# Computed maximum shift of a host atom and outward shift of the neighbours for boron vacancies in crystals that contain boron

This entry collects 9 boron vacancies in crystals that contain boron. For each one I list the maximum shift of a host atom and outward shift of the neighbours, calculated in UPET 0.3.1 at the PET-OMat-S level.

| crystal | crystal structure | defect | max. shift of a host atom (Å) | mean outward shift of neighbours (Å) |
|---|---|---|---|---|
| GaB6As | C2 | B vacancy (site 11 of 12), cell of 31 atoms | 1.1 | -0.179 |
| Li3BN2 | I4_1/amd | B vacancy, cell of 23 atoms | 1.0 | -0.670 |
| AlB5N6 | R3 | B vacancy (site 1 of 3), cell of 47 atoms | 0.4 | 0.150 |
| B2AsN | P-4m2 | B vacancy, cell of 31 atoms | 0.4 | 0.366 |
| B4AsP3 | Amm2 | B vacancy (next to 1 As and 3 P), cell of 31 atoms | 0.2 | 0.012 |
| BC2N | Pmm2 | B vacancy, cell of 31 atoms | 0.1 | 0.123 |
| HfB2 | P6/mmm | B vacancy, cell of 23 atoms | 0.1 | 0.067 |
| MnB2 | P6/mmm | B vacancy, cell of 23 atoms | 0.1 | -0.059 |
| Co23B6 | Fm-3m | B vacancy, cell of 28 atoms | 0.0 | -0.040 |

Sorting by the outward shift of the neighbours does not bring the maximum shift of a host atom into any recognisable order. The B vacancy in B2AsN has the largest outward shift of the neighbours in the table (0.366 Å), and the B vacancy in Li3BN2 has the smallest outward shift of the neighbours (-0.670 Å).